**Crystals of the CsCl type: Poisson's ratio, mean nearest-neighbour distance, transverse speed of sound and Young's modulus**

For 12 crystals of the CsCl type we calculated the Poisson's ratio, mean nearest-neighbour distance, transverse speed of sound and Young's modulus with MACE-MPA-0 in MACE, and the table collects those values.

| crystal | Poisson's ratio | mean nearest-neighbour distance (Å) | transverse speed of sound (km/s) | Young's modulus (GPa) |
|---|---|---|---|---|
| MoSb | 0.290 | 2.86 | 2.9 | 214.6 |
| GaCo | 0.312 | 2.50 | 2.9 | 200.5 |
| AlIr | 0.318 | 2.61 | 2.9 | 289.3 |
| ScAg | 0.296 | 2.98 | 2.3 | 87.6 |
| FeCo | 0.276 | 2.47 | 3.7 | 285.1 |
| SrHg | 0.244 | 3.49 | 1.5 | 41.1 |
| HfCu | 0.331 | 2.80 | 2.0 | 122.5 |
| MgAg | 0.322 | 2.89 | 2.0 | 61.8 |
| HfPt | 0.412 | 2.89 | 1.4 | 90.7 |
| MgPd | 0.329 | 2.75 | 2.2 | 90.0 |
| CoSi | 0.387 | 2.38 | 3.0 | 178.4 |
| HfMn | 0.249 | 2.75 | 2.5 | 191.8 |

There's a tendency here in the other direction. Where the mean nearest-neighbour distance is larger, the transverse speed of sound is usually lower. If you compare MoSb with MgPd, it goes against the trend. MoSb has the larger mean nearest-neighbour distance (2.86 Å against 2.75 Å), and still its transverse speed of sound (2.9 km/s) is higher than that of MgPd (2.2 km/s). For MoSb and HfPt the mean nearest-neighbour distance hardly differs (2.86 Å and 2.89 Å), while the transverse speed of sound clearly does (2.9 km/s and 1.4 km/s).